In this experiment 16 films that contain carbon were calculated with r2SCAN in VASP, and their work function and density of states near the Fermi level are set out below.

```
crystal          crystal structure                     film  work function (eV)  DOS within 0.2 eV of the Fermi level (states/eV per atom)
WMoC(100)                   Pca2_1                   12.1 Å                4.22                                                      0.551
ScC(001)                 rock salt                    9.3 Å                4.18                                                      0.766
Ta3NbC4(010)                  C2/m                    4.7 Å                4.10                                                      0.539
TaC(110)                 rock salt                   11.0 Å                3.99                                                      0.342
Hf2TiC3(110)                I4/mmm                    6.8 Å                3.96                                                      0.165
TaMoCN(11-20)                P-6m2                    7.3 Å                3.93                                                      0.462
Mo6C5(110)                    C2/m                   13.2 Å                3.91                                                      0.405
HfTiC(010)                    Cmmm                    3.8 Å                3.81                                                      1.104
Hf3Nb2C5(001)                    –  12 Å, Nb at the surface                3.56                                                      0.176
TiV2C2(11-20)                 R-3m                   10.3 Å                3.48                                                      0.559
TaNbC(11-20)                  P3m1                    4.7 Å                3.46                                                      0.789
Ti4CO(110)                  I4_1md                    4.9 Å                3.34                                                      1.127
Ti3CN2(010)                   Cmmm                   19.1 Å                3.32                                                      0.341
ScBC(11-20)               P6_3/mmc                    4.4 Å                3.31                                                      0.441
Hf2TiCN2(11-20)               P3m1                    9.5 Å                3.24                                                      0.352
Nb2VCN2(110)                I4/mmm                    4.3 Å                3.19                                                      0.540
```

The largest work function belongs to WMoC(100) (4.22 eV) and the smallest to Nb2VCN2(110) (3.19 eV). Whether the density of states near the Fermi level is high or low tells little about the work function of these crystals. Averaged over the 3 crystals that contain molybdenum, the work function is 4.02 eV, against 3.61 eV for the others. Ta3NbC4(010) and Nb2VCN2(110) have almost the same density of states near the Fermi level (0.539 states/eV per atom and 0.540 states/eV per atom) but a clearly different work function (4.10 eV and 3.19 eV).